For 10 point defects in crystals that contain niobium, we calculated density of states near the Fermi level, change in volume per atom and distance to the site's neighbours with PBE as implemented in CP2K, and the results are collected below.

| crystal | crystal structure | defect | DOS within 0.4 eV of the Fermi level (states/eV per atom) | change in volume (%) | mean distance to neighbours (Å) |
|---|---|---|---|---|---|
| Nb | bcc | 12.5% Mn | 1.18 | −5.3 | 2.81 |
| Ti3NbSi2Ge2 | Pmmm | 25% Sb | 0.60 | 4.5 | 2.94 |
| NbAlMoC | P-6m2 | 25% Cd | 0.54 | 2.6 | 3.11 |
| Nb2AlC | R-3m | 14.3% Ga | 0.52 | −0.1 | 3.05 |
| Nb2C | CdI2 type | 25% N | 0.45 | −0.6 | 2.19 |
| Ti2NbWO8 | Pm | 6.25% F | 0.37 | 1.1 | 2.16 |
| NbV2WSi8 | Pmmm | Ti-doped, cell of 24 atoms | 0.35 | 1.3 | 2.64 |
| ZrNbCN | R3m | 14.3% B | 0.33 | 0.7 | 2.28 |
| Ta2NbSi6 | C222 | 4.17% Al | 0.31 | 0.5 | 2.87 |
| NbSb2 | C2/m | 8.33% W | 0.28 | −0.5 | 2.94 |

Knowing the density of states near the Fermi level of a crystal here tells you little about its distance to the site's neighbours.